### Oxygen vacancies: gap between filled and empty levels, maximum shift of a host atom and outward shift of the neighbours

For 8 oxygen vacancies, the gap between filled and empty levels, maximum shift of a host atom and outward shift of the neighbours were calculated with rev-vdW-DF2 using VASP. The results are given in the table.

```
crystal    crystal structure                                                                               defect  gap between filled and empty levels (eV)  max. shift of a host atom (Å)  mean outward shift of neighbours (Å)
AlHO2                 Cmc2_1                                            O vacancy (4-fold site), cell of 31 atoms                                     3.368                          0.051                                -0.030
SnPbO2                P4/nmm  O vacancy (next to 4 Sn), +1.6% biaxial strain in the (001) plane, cell of 31 atoms                                     0.563                          0.048                                -0.028
WO2                 P6_3/mmc                                                          O vacancy, cell of 23 atoms                                     0.481                          0.016                                -0.014
MgSnO2                    Pm                                            O vacancy (site 5 of 6), cell of 23 atoms                                     0.000                          0.479                                 0.001
WMoO4                  P-6m2   O vacancy (next to 3 Mo), +2% biaxial strain in the (0001) plane, cell of 23 atoms                                     0.000                          0.055                                 0.000
AlCoBi2O6               Pmm2                                           O vacancy (next to 1 Al), cell of 29 atoms                                     0.000                          0.864                                 0.864
MgSn3O4                 I4mm                                                          O vacancy, cell of 31 atoms                                     0.537                          0.168                                -0.011
NiH2O2                 P-3m1               O vacancy, +0.75% biaxial strain in the (0001) plane, cell of 44 atoms                                     0.500                          1.051                                -1.051
```

With some exceptions, the crystals with a larger outward shift of the neighbours are those with a smaller gap between filled and empty levels. One deviation concerns the O vacancy in SnPbO2 and the O vacancy in NiH2O2: with -0.028 Å against -1.051 Å, the O vacancy in SnPbO2 has the larger outward shift of the neighbours, yet its gap between filled and empty levels, 0.563 eV, is larger than the 0.500 eV of the O vacancy in NiH2O2.